Crystals that contain tellurium and their net spin moment per atom, volume per atom and band gap

Here are 8 crystals that contain tellurium, and for each one we've got the net spin moment per atom, volume per atom and band gap, computed with LDA using CP2K 2026.2. With LDA, calculated band gaps usually come out below the measured ones.

<table>
<tr><th>crystal</th><th>net moment per atom (μB)</th><th>volume per atom (Å³)</th><th>band gap (eV)</th></tr>
<tr><td>MnCdTe2 (R3m)</td><td>1.246</td><td>31.527</td><td>0.2</td></tr>
<tr><td>MnBi2Te4 (R-3m)</td><td>0.714</td><td>30.071</td><td>0.3</td></tr>
<tr><td>MgMnTeSe (Pmm2)</td><td>0.000</td><td>27.289</td><td>1.5</td></tr>
<tr><td>MnBi2Te2S2 (R3m)</td><td>0.714</td><td>25.633</td><td>0.6</td></tr>
<tr><td>VTe2 (CdI2 type)</td><td>0.208</td><td>23.755</td><td>0.0</td></tr>
<tr><td>VTeSe (P-3m1)</td><td>0.257</td><td>21.748</td><td>0.0</td></tr>
<tr><td>MnTe (NiAs type)</td><td>0.000</td><td>21.516</td><td>0.0</td></tr>
<tr><td>FeTe (P4/nmm)</td><td>1.147</td><td>20.736</td><td>0.0</td></tr>
</table>

In most cases, a crystal with a larger volume per atom also has a larger band gap. It doesn't hold for MnCdTe2 compared with MgMnTeSe. Its volume per atom is larger (31.527 Å³ against 27.289 Å³), yet its band gap, at 0.2 eV, is smaller than that of MgMnTeSe, at 1.5 eV. The 5 crystals that contain manganese have a mean band gap of 0.5 eV, the rest 0.0 eV.